# Crystals of three elements compared by Poisson's ratio and volume per atom

For 7 crystals of three elements, we calculated the Poisson's ratio and volume per atom with rev-vdW-DF2, using CP2K. The results are collected in the table that follows.

```
crystal   structure  Poisson's ratio  volume per atom (Å³)
SiSnC2        P-6m2             0.35                 17.64
Ti2Se3S        P3m1             0.31                 21.51
Cd2TeS       P4/mmm             0.30                 24.90
HfMoS4        P-6m2             0.29                 19.51
Al3SbAs2       Imm2             0.25                 25.60
SrAl2Te4       I422             0.25                 33.36
BiSbSe3         R3m             0.24                 28.71
```

- Of all the crystals in the table, SrAl2Te4 has the largest volume per atom, at 33.36 Å³, and SiSnC2 has the smallest, at 17.64 Å³.
- As a rule of thumb, the Poisson's ratio runs against the volume per atom here. A crystal whose volume per atom is larger mostly has a Poisson's ratio that is lower.
- Compare Ti2Se3S and HfMoS4: the volume per atom is larger for Ti2Se3S (21.51 Å³, against 19.51 Å³), while the Poisson's ratio is higher (0.31, against 0.29).